**Band gaps of crystals that contain yttrium**

For 9 crystals that contain yttrium, we calculated the band gaps with RPBE in VASP, and the results are gathered in the table below. The crystal structures were not relaxed with the same method. That step had already been done with PBE. We should keep in mind that the mean atomic mass comes from the formula alone, not from the calculations.

| crystal | structure | band gap (eV) | mean atomic mass (u) |
|---|---|---|---|
| YNiO3 | Pnma | 0.00 | 39.12 |
| YFe2 | cubic Laves | 0.00 | 66.87 |
| YSc3GaN5 | R3m | 0.41 | 36.35 |
| Y2TiNiO6 | P2_1/c | 1.26 | 38.04 |
| YSc2In2N5 | R3m | 1.30 | 47.85 |
| YAl6GaO12 | P1 | 3.84 | 25.63 |
| LuYAl6O12 | P1 | 4.03 | 30.89 |
| Y2Si2O7 | C2/m | 5.10 | 31.45 |
| Y2Si2O7 | P2_1/c | 5.21 | 31.45 |

Crystals with a higher mean atomic mass mostly have a smaller band gap, although this is a tendency rather than a strict rule. An exception appears with Y2Si2O7 (P2_1/c) and YAl6GaO12. The band gap of Y2Si2O7 (P2_1/c) is larger (5.21 eV, against 3.84 eV for YAl6GaO12), even though Y2Si2O7 (P2_1/c) has the higher mean atomic mass (31.45 u, against 25.63 u). If we separate out the 6 crystals that contain oxygen, their band gap averages 3.24 eV. For the rest, the average is 0.57 eV.